Films that contain barium: electron affinity and band gap

The table lists electron affinity and band gap for 8 films that contain barium, calculated with PBE in SIESTA.

```
crystal         crystal structure    film  electron affinity (eV)  band gap (eV)
BaTa2O6(100)                 Pbam  12.2 Å                   3.045          2.525
BaAg2S2(11-20)              P-3m1   4.4 Å                   2.265          1.495
BaI2(001)                    Pnma   5.4 Å                   2.150          4.543
BaTe(110)               rock salt  14.7 Å                   1.736          1.960
BaCl2(010)                   Pnma   7.1 Å                   1.226          5.444
BaSiN2(001)                  Cmce   3.8 Å                   0.719          1.624
Ba2SnO4(001)               I4/mmm   6.6 Å                   0.712          2.428
BaHCl(100)                 P4/nmm  11.1 Å                   0.560          3.913
```

The band gap of BaCl2(010), 5.444 eV, is the largest in the table. That of BaAg2S2(11-20), 1.495 eV, is the smallest. In this table, band gap does not follow electron affinity in any clear way.